**Band gap and electron affinity of films with (001) faces that contain germanium**

The table lists the band gap and electron affinity of 8 films with (001) faces that contain germanium. All values were calculated with PBE in SIESTA.

```
crystal	crystal structure	film	band gap (eV)	electron affinity (eV)
Ge(001)	P4_32_12	3.6 Å, H-capped	2.833	2.89
SiGeO4(001)	P2_1	7.1 Å	2.741	5.22
Si3Ge(001)	Cmcm	5.9 Å, H-capped	1.559	3.25
Si2Ge(001)	C2/m	10.1 Å, H-capped	1.323	3.52
GeO2(001)	C2/m	19.2 Å	1.234	5.99
GeSnO4(001)	P2_1/c	7.7 Å	1.008	6.03
SiGe2(001)	Cmcm	16.4 Å, H-capped	0.351	3.87
Ge2Sn3O10(001)	–	8 Å, Ge at the surface	0.322	6.91
```

The electron affinity ranges from 2.89 eV for Ge(001) to 6.91 eV for Ge2Sn3O10(001). There is a negative tendency. Where the band gap is larger, the electron affinity is mostly smaller.

An exception: SiGeO4(001) has a larger band gap than Si2Ge(001) (2.741 eV against 1.323 eV). Its electron affinity is larger all the same (5.22 eV against 3.52 eV). GeO2(001) and SiGe2(001) form a further exception. With 1.234 eV, GeO2(001) has a larger band gap than SiGe2(001) with 0.351 eV. But the electron affinity of GeO2(001) is larger: 5.99 eV for GeO2(001), 3.87 eV for SiGe2(001). Split the table. The 4 crystals that contain oxygen average 6.04 eV in electron affinity. The others average 3.38 eV.